The table gives the distance to the site's neighbours, change in volume per atom and maximum gap near the Fermi level of 12 point defects in crystals that contain selenium, all of which I computed at the PBE+D3(BJ) level using GPAW 26.7.0.

| crystal | crystal structure | defect | mean distance to neighbours (Å) | change in volume (%) | max. gap near the Fermi level (eV) |
|---|---|---|---|---|---|
| Mo2TeSeS2 | P3m1 | Ta-doped, −3% biaxial strain in the (0001) plane, cell of 24 atoms | 2.3916 | 0.315 | 0.473 |
| GaSe | P6_3mc | Zn-doped, cell of 48 atoms | 2.4437 | −0.799 | 0.512 |
| GaInSeS | R3m | As-doped, cell of 28 atoms | 2.4498 | −0.785 | 0.582 |
| InSe | R3m | Zn-doped, cell of 28 atoms | 2.5158 | −1.985 | 0.209 |
| In2SeS | P6_3mc | Ga-doped, cell of 32 atoms | 2.5293 | −1.034 | 0.616 |
| WSeS | Cm | 12.5% As | 2.5531 | −0.469 | 0.735 |
| Ga2SeS | P-6m2 | In-doped, cell of 32 atoms | 2.5923 | 1.099 | 0.991 |
| Se | P3_121 | 5.56% Cl | 2.6359 | −0.781 | 0.207 |
| Ga4TeSe2S | R3m | Bi-doped, cell of 32 atoms | 2.6697 | 2.277 | 0.224 |
| GaIn3Se4 | Pm | 8.33% Sn | 2.7100 | 0.626 | 0.263 |
| ZrSe2 | CdI2 type | I-doped, cell of 27 atoms | 2.9653 | 1.596 | 0.203 |
| Hf3Se2S4 | Cm | Bi-doped, cell of 27 atoms | 3.0293 | 1.452 | 0.370 |

I observe a tendency for the distance to the site's neighbours to increase along with the change in volume per atom, with some exceptions. An exception: Ta-doped Mo2TeSeS2 has a larger change in volume per atom than Ga-doped In2SeS (0.315 % against −1.034 %), yet its distance to the site's neighbours of 2.3916 Å is smaller than the 2.5293 Å of Ga-doped In2SeS.

Zn-doped GaSe is a further exception: its change in volume per atom is larger than that of Zn-doped InSe (−0.799 % against −1.985 %), yet its distance to the site's neighbours is smaller than that of Zn-doped InSe (2.4437 Å against 2.5158 Å). The distance to the site's neighbours ranges from 2.3916 Å for Ta-doped Mo2TeSeS2 to 3.0293 Å for Bi-doped Hf3Se2S4.